Calculations with SCAN in VASP supply the densities of states near the Fermi level of 20 crystals of three elements, which the following table sets side by side. Before these calculations, r2SCAN relaxes the crystal structures. We take the mean atomic mass straight from each formula rather than from the calculations.

```
crystal	mean atomic mass (u)	DOS within 0.2 eV of the Fermi level (states/eV per atom)
GeSnPb (Imm2)	132.8	0.15
Rh3Pb2S2 (R-3m)	112.5	0.48
LuAgSi (P-62m)	103.6	0.14
LaNi2Sn2 (I4/mmm)	98.7	0.76
TiTaCu (P4/nmm)	97.5	0.89
Cu4Ag3Pt (Pmm2)	96.6	0.24
Hf5CN4 (I4/m)	96.0	0.26
ZrHf3N4 (C2/m)	85.3	0.30
Zr2InC (P6_3/mmc)	77.3	0.26
Al3Pd4Ge (R3)	72.4	0.20
WGeO4 (P4/mmm)	53.4	0.55
Cu3AsS4 (P-43m)	49.2	0.28
SrRuO3 (I4/mcm)	47.3	0.59
TaSi2C3 (I-4m2)	45.5	0.36
VMoN2 (Pmma)	43.7	0.48
Ti3NbSi4 (Pmmm)	43.6	0.58
TiMoN2 (R-3m)	43.0	0.52
Cr2AlC (P6_3/mmc)	35.7	0.70
Si5Ge2C3 (Imm2)	32.2	0.11
Sc3CoC4 (Immm)	30.2	0.34
```

We find no obvious pattern linking the density of states near the Fermi level to the mean atomic mass across the table. Split the table in two: 3 crystals contain titanium and average a density of states near the Fermi level of 0.66 states/eV per atom, and the remaining ones average 0.36 states/eV per atom. The density of states near the Fermi level ranges from 0.11 states/eV per atom for Si5Ge2C3 up to 0.89 states/eV per atom for TiTaCu.